**Effective electron mass and minimum direct gap of crystals that contain fluorine**

The table lists effective electron mass and minimum direct gap for 8 crystals that contain fluorine, calculated with GLLB-SC in GPAW. Atomic positions and cell parameters were taken from a preceding PBE relaxation. The mean atomic mass follows from the chemical formula and is therefore not an output of the calculations.

```
crystal  structure  electron mass (mₑ)  minimum direct gap (eV)  mean atomic mass (u)
Tl3BrF2      P-6m2                 0.5                    3.938                121.84
Cd2PbF6     I4/mmm                 0.5                    5.496                 60.67
CdF2          Pbcn                 0.5                    6.045                 50.14
ZnF2        rutile                 0.5                    6.643                 34.46
SrClF       P4/nmm                 0.6                   10.151                 47.36
RbF      rock salt                 0.5                   11.369                 52.23
BaSr3F8      Pm-3m                 0.6                   12.315                 46.01
MgF2        rutile                 0.6                   12.457                 20.77
```

The largest value of minimum direct gap is found for MgF2, the smallest for Tl3BrF2. The two values are 12.457 eV and 3.938 eV. In general, where the mean atomic mass is higher, the minimum direct gap is smaller. The tendency does not hold for RbF compared with ZnF2. Although the mean atomic mass of RbF is higher (52.23 u against 34.46 u), its minimum direct gap, 11.369 eV, is larger than the 6.643 eV of ZnF2.